Bulk modulus, mean nearest-neighbour distance and density of crystals of space group P4/mmm that contain antimony

Below are the bulk modulus, mean nearest-neighbour distance and density for 9 crystals of space group P4/mmm that contain antimony. All values were calculated with PBE using VASP 6.6.1.

```
crystal     bulk modulus (GPa)  mean nearest-neighbour distance (Å)  density (g/cm³)
Ca6SbPCl6                 35.5                                2.866             2.51
Mg2CdSbCl3                43.0                                2.760             3.64
Cs2AgSbI6                 13.5                                3.225             4.58
NaLaSbI                   33.3                                3.242             4.86
Ba2AlSbO6                134.6                                2.157             6.46
Li2PbSbN                  54.2                                2.411             6.48
InSb                      45.3                                3.339             6.98
AgSb                      67.1                                3.157             8.32
GaPb2SbO6                146.0                                2.133             8.94
```

For the density, the extremes are GaPb2SbO6 at 8.94 g/cm³ and Ca6SbPCl6 at 2.51 g/cm³. A higher density mostly goes with a higher bulk modulus in this table.

Cs2AgSbI6 goes against this tendency. Its density is higher than that of Ca6SbPCl6 (4.58 g/cm³ against 2.51 g/cm³), yet its bulk modulus, 13.5 GPa, is lower than the 35.5 GPa of Ca6SbPCl6. Compare NaLaSbI and Mg2CdSbCl3 as well. The density of NaLaSbI (4.86 g/cm³) is higher than that of Mg2CdSbCl3 (3.64 g/cm³), while the bulk modulus of NaLaSbI is lower, with 33.3 GPa against 43.0 GPa. Although Ba2AlSbO6 and Li2PbSbN match closely in density, at 6.46 g/cm³ and 6.48 g/cm³, their bulk modulus is clearly different, 134.6 GPa against 54.2 GPa.

Since PBE usually gives volumes slightly larger than measured, the densities it gives are slightly too low.